Surface energy and band gap of films with (110) faces that contain nitrogen from calculation

We calculated the surface energy and band gap of 15 films with (110) faces that contain nitrogen with PBE, using Quantum ESPRESSO, and collect the results in the table below.

| crystal | crystal structure | film | surface energy (J/m²) | band gap (eV) |
|---|---|---|---|---|
| ScN(110) | rock salt | 11.2 Å | 2.716 | 0.0 |
| TiNb4N5(110) | I4/mmm | 8.8 Å | 1.072 | 0.0 |
| ZrHfN2(110) | P4/mmm | 6.8 Å | 1.402 | 0.0 |
| HfN(110) | rock salt | 19.3 Å | 2.610 | 0.0 |
| WMoN2(110) | I4mm | 4.0 Å | 1.476 | 0.0 |
| ZrTiN2(110) | P4/mmm | 6.7 Å | 1.226 | 0.0 |
| YN(110) | rock salt | 15.6 Å | 2.172 | 0.0 |
| Zr2CN(110) | P4/mmm | 11.6 Å | 1.450 | 0.0 |
| ZrTi3VN5(110) | I4mm | 4.3 Å | 1.180 | 0.0 |
| Hf3TiC2N2(110) | P4mm | 11.4 Å | 1.427 | 0.0 |
| TiCrN2(110) | P4/mmm | 4.2 Å | 1.159 | 0.0 |
| Ca3BN3(110) | P4/mmm | 7.6 Å | 0.581 | 0.9 |
| Al2Ga2PN3(110) | Fmm2 | 11.9 Å | 1.752 | 0.9 |
| InN(110) | zinc blende | 3.6 Å | 1.048 | 1.1 |
| AlN(110) | zinc blende | 10.9 Å | 2.220 | 2.5 |

With a surface energy of 2.716 J/m², ScN(110) stands at the upper end of the range, while Ca3BN3(110), at 0.581 J/m², marks the lower end. We find no evident connection between the band gap and the surface energy for this set of crystals.